**Data on crystals of space group P-3m1: formation energy, elastic constant C11, volume per atom and Poisson's ratio**

For each of 16 crystals of space group P-3m1, the table gives the formation energy, elastic constant C11, volume per atom and Poisson's ratio as calculated with SevenNet-0 in SevenNet 0.13.0.

| crystal | formation energy (eV/atom) | C11 (GPa) | volume per atom (Å³) | Poisson's ratio |
|---|---|---|---|---|
| ScGaAu2S4 | -0.83 | 61.88 | 22.46 | 0.345 |
| SrPb2F6 | -2.89 | 95.56 | 17.57 | 0.312 |
| Ce2ZrS6 | -1.64 | 108.84 | 22.64 | 0.387 |
| Bi2O3 | -1.20 | 156.39 | 15.69 | 0.403 |
| Co2PtSi6 | -0.48 | 192.24 | 13.98 | 0.442 |
| LaCe2O3 | -2.90 | 202.70 | 16.09 | 0.324 |
| AlCoCu2 | 0.00 | 219.42 | 12.36 | 0.361 |
| ScGa2InO6 | -2.24 | 253.07 | 11.66 | 0.316 |
| Hf2CO | -1.75 | 311.49 | 12.29 | 0.331 |
| Ti4W2CN | -0.72 | 326.59 | 13.31 | 0.367 |
| Ti2NbN3 | -1.51 | 408.76 | 10.13 | 0.330 |
| Nb2VCN2 | -0.80 | 413.89 | 10.51 | 0.383 |
| Ti2VCN2 | -1.25 | 416.73 | 9.63 | 0.342 |
| ZrMo3N4 | -0.67 | 430.09 | 10.64 | 0.347 |
| NbCr2C3 | -0.09 | 444.70 | 9.44 | 0.383 |
| Hf2TiCN2 | -1.54 | 465.78 | 11.32 | 0.316 |

The values of Poisson's ratio span the interval between SrPb2F6, with 0.312, and Co2PtSi6, with 0.442. Crystals with a higher formation energy tend to have a higher Poisson's ratio as well. One departure from the tendency involves ScGaAu2S4 and Ce2ZrS6. Although ScGaAu2S4 has the higher formation energy of the two, at -0.83 eV/atom against -1.64 eV/atom, its Poisson's ratio of 0.345 is lower than the 0.387 of Ce2ZrS6.